For 12 crystals of space group C2/c, band gap on the k-point mesh and maximum atomic spin moment were calculated with r2SCAN using VASP 6.6.1. The results are tabulated below. The underlying structures come from a prior relaxation with PBE+U. Gaps under 0.1 eV are given as zero. The mean atomic mass is not a calculated result but follows from the formula.

```
crystal     mean atomic mass (u)  gap on the k-point mesh (eV)  max. spin moment of an atom (μB)
Cs4CrO4                       72                          1.29                              1.85
LiCrCu2F7                     29                          0.00                              2.89
ZnFeSi2O6                     27                          1.01                              3.67
MgCoF5                        25                          1.27                              3.24
CaMnF5                        27                          1.28                              3.73
CrSO4F                        24                          2.46                              2.85
Ni2AgF7                       36                          0.00                              1.62
Sr3NiSi2O8                    36                          2.98                              1.73
Cr2Al2CdO7                    32                          1.31                              2.86
NaMnNiF6                      28                          0.42                              3.83
VTlGeO5                       51                          0.00                              1.04
VCu2AgO4                      44                          1.00                              0.00
```

Of the crystals listed, 7 contain oxygen. Their mean band gap on the k-point mesh is 1.44 eV, compared with 0.59 eV for the others. The band gap on the k-point mesh varies without clear regard to the mean atomic mass.